## Computed maximum atomic spin moments of crystals that contain manganese

Calculated maximum atomic spin moments for 14 crystals that contain manganese are given in the table. The calculations used r2SCAN as implemented in VASP. Before these calculations, the structures were relaxed with a different method, PBE. The mean atomic mass follows from the formula alone and was not calculated.

```
crystal        structure  max. spin moment of an atom (μB)  mean atomic mass (u)
CaMnI2F2            R-3m                              4.55                 64.47
MnCu2SnO4          I-42m                              4.38                 45.59
VMnO3                R-3                              4.32                 30.78
Mn2PI                 Cm                              4.08                 66.94
MnFe2Pd3            P2/m                              4.05                 80.98
Mn2FeTe3             R32                              4.04                 91.42
Mn2InAu           P4/mmm                              4.04                105.42
Mn3Cu2AuSn2           Pm                              3.75                 90.79
Mn2AlGa2            Cmmm                              3.30                 55.26
LuMn6Sn6          P6/mmm                              3.18                 93.60
MnAl2Cu           P4/mmm                              2.92                 43.11
Sr2MnSnO6          P-3m1                              2.88                 44.49
Mn2N                Pbcn                              2.61                 41.29
YMn6Si2Ge2Sn2     P6/mmm                              2.52                 65.95
```

Comparing the mean atomic mass with the maximum atomic spin moment across the table, no consistent relation emerges.